Volume per atom and Poisson's ratio of crystals of space group Fm-3m that contain cobalt

We ran MEAM calculations in LAMMPS for 7 crystals of space group Fm-3m that contain cobalt. The table gives the resulting volume per atom and Poisson's ratio for each of them.

| crystal | volume per atom (Å³) | Poisson's ratio |
|---|---|---|
| CoPt7 | 14.710 | 0.38 |
| FeCo3 | 11.288 | 0.34 |
| MnFeCo6 | 11.249 | 0.33 |
| Co7Pt | 12.091 | 0.32 |
| Fe3Co | 11.629 | 0.32 |
| Co7Ni | 11.025 | 0.31 |
| CoNi7 | 10.952 | 0.29 |

The largest volume per atom in the table belongs to CoPt7, with 14.710 Å³, and the smallest to CoNi7, with 10.952 Å³. In most cases, the crystal with the larger volume per atom also has the higher Poisson's ratio. Co7Pt and FeCo3 go against this tendency. With a volume per atom of 12.091 Å³, Co7Pt is above FeCo3 (11.288 Å³), while the Poisson's ratio of Co7Pt, 0.32, is lower than that of FeCo3, 0.34.